### Minimum direct gaps for a set of crystals that contain oxygen

Listed here are minimum direct gaps for 13 crystals that contain oxygen. They were obtained from calculations with Quantum ESPRESSO at the PBE level. Mean atomic masses in the table are derived from the formulae, not from the calculations.

```
crystal             mean atomic mass (u)  minimum direct gap (eV)
CaLa2TiO6 (R-3)                     46.2                    3.298
Lu2Si2O7 (C2/m)                     47.1                    4.902
LuAlO3 (R32)                        50.0                    4.607
Hf2SiGeO8 (Cmm2)                    48.8                    2.642
MnO2 (Pnma)                         29.0                    0.810
K3Nb2SbO9 (P4/mmm)                  37.9                    1.591
ZrHf3O8 (P-43m)                     62.9                    4.456
LuTa2AlO8 (P2)                      57.7                    3.910
Ca2Zn2CdO5 (R3m)                    40.3                    0.987
Li2HIO (Pnma)                       31.6                    4.367
TiSiO4 (Cmmm)                       23.3                    1.106
K3TaNb2O9 (P4mm)                    41.9                    2.335
ScAl5WO12 (P1)                      29.2                    3.096
```

In this table the minimum direct gap is largest for Lu2Si2O7 and smallest for MnO2, with values of 4.902 eV and 0.810 eV. In general, the minimum direct gap is larger where the mean atomic mass is higher. The relation is a tendency, not a rule. A counterexample is Hf2SiGeO8 against Li2HIO: its mean atomic mass is higher (48.8 u against 31.6 u), but its minimum direct gap of 2.642 eV is smaller than the 4.367 eV of Li2HIO. A similar mean atomic mass does not imply a similar minimum direct gap: MnO2 and ScAl5WO12 have mean atomic masses of 29.0 u and 29.2 u, but minimum direct gaps of 0.810 eV and 3.096 eV. For the 3 crystals in the table that contain lutetium, the minimum direct gap averages 4.473 eV. The remaining crystals average 2.469 eV.